How crystals that contain aluminium compare in c-axis Drude plasma energy, c-axis product of resistivity and mean free path, volume per atom and density

For 15 crystals that contain aluminium, we calculate the c-axis Drude plasma energy, c-axis product of resistivity and mean free path, volume per atom and density with PBEsol, running the calculations in VASP, and collect the results in the table below.

| crystal | c-axis Drude plasma energy (eV) | c-axis product of resistivity and mean free path (×10⁻¹⁶ Ω m²) | volume per atom (Å³) | density (g/cm³) |
|---|---|---|---|---|
| AlAu2 (I4/mcm) | 8.399 | 9.101 | 17.6 | 13.3 |
| AlNiCu (P3m1) | 6.868 | 8.103 | 12.1 | 6.8 |
| AlCo (P3m1) | 4.952 | 10.366 | 12.5 | 5.7 |
| AlCoAg (I4mm) | 4.649 | 12.218 | 13.4 | 8.0 |
| Al3CoNiCu (P3m1) | 4.606 | 13.429 | 11.9 | 6.1 |
| Al3Co2Ru (P-3m1) | 4.555 | 14.989 | 11.9 | 6.9 |
| Hf2Al (I4/mcm) | 4.511 | 8.713 | 19.8 | 10.8 |
| Al5W (R32) | 4.472 | 17.794 | 15.2 | 5.8 |
| Ti2AlRu3 (P-3m1) | 4.433 | 11.431 | 13.8 | 8.6 |
| ZrAl3 (I4/mmm) | 4.376 | 16.139 | 17.1 | 4.2 |
| Al3CoNiRu (P3m1) | 4.339 | 14.345 | 12.1 | 6.9 |
| TaAl5 (R32) | 4.111 | 22.093 | 16.0 | 5.5 |
| NaAlGa (P4/nmm) | 3.392 | 26.780 | 21.3 | 3.1 |
| CrAl2 (P6/mmm) | 3.049 | 15.402 | 13.5 | 4.4 |
| AlCu2Mo3 (P4/mmm) | 2.692 | 31.311 | 13.9 | 8.8 |

The largest c-axis product of resistivity and mean free path belongs to AlCu2Mo3 (31.311 ×10⁻¹⁶ Ω m²) and the smallest to AlNiCu (8.103 ×10⁻¹⁶ Ω m²). The table shows an opposing tendency: a higher c-axis Drude plasma energy usually goes with a smaller c-axis product of resistivity and mean free path. The trend does not hold for AlCoAg and Hf2Al. The c-axis Drude plasma energy of AlCoAg (4.649 eV) exceeds that of Hf2Al (4.511 eV), while the c-axis product of resistivity and mean free path of AlCoAg (12.218 ×10⁻¹⁶ Ω m²) is larger than the 8.713 ×10⁻¹⁶ Ω m² of Hf2Al. A further counterexample comes from Al3Co2Ru and Ti2AlRu3. Al3Co2Ru carries the higher c-axis Drude plasma energy (4.555 eV against 4.433 eV), and still its c-axis product of resistivity and mean free path comes out larger, at 14.989 ×10⁻¹⁶ Ω m² compared with 11.431 ×10⁻¹⁶ Ω m² for Ti2AlRu3.